## Minimum direct gaps of crystals that contain lutetium

Calculations with r2SCAN in GPAW give the minimum direct gaps shown here. The set holds 9 crystals that contain lutetium. Before these calculations, the crystal structures had been relaxed with another method, PBEsol. Mean atomic mass needs no calculation. The formula alone gives it.

\begin{tabular}{lrrr}
\hline
crystal & structure & mean atomic mass (u) & minimum direct gap (eV) \\
\hline
LuGa2BiO6 & P4/mmm & 62 & 2.8 \\
LuVO4 & I4\_1/a & 48 & 2.9 \\
LuGa2InO6 & R3 & 53 & 3.2 \\
LuScO3 & P3m1 & 54 & 4.4 \\
LuAlO3 & P6\_3/mmc & 50 & 4.6 \\
Lu2O3 & P-3m1 & 80 & 4.6 \\
LaLuAl2O6 & Imm2 & 46 & 5.0 \\
LuScSi2O7 & C2 & 35 & 5.5 \\
LiLuF4 & I4\_1/a & 43 & 8.0 \\
\hline
\end{tabular}

At the top of the range is LiLuF4, with the largest minimum direct gap: 8.0 eV. At the bottom is LuGa2BiO6, with 2.8 eV. As a rule, a larger minimum direct gap goes with a lower mean atomic mass. Some crystals may not follow it. Lu2O3 goes against this. Its minimum direct gap is larger than that of LuVO4, 4.6 eV against 2.9 eV. Yet its mean atomic mass is higher: 80 u against 48 u.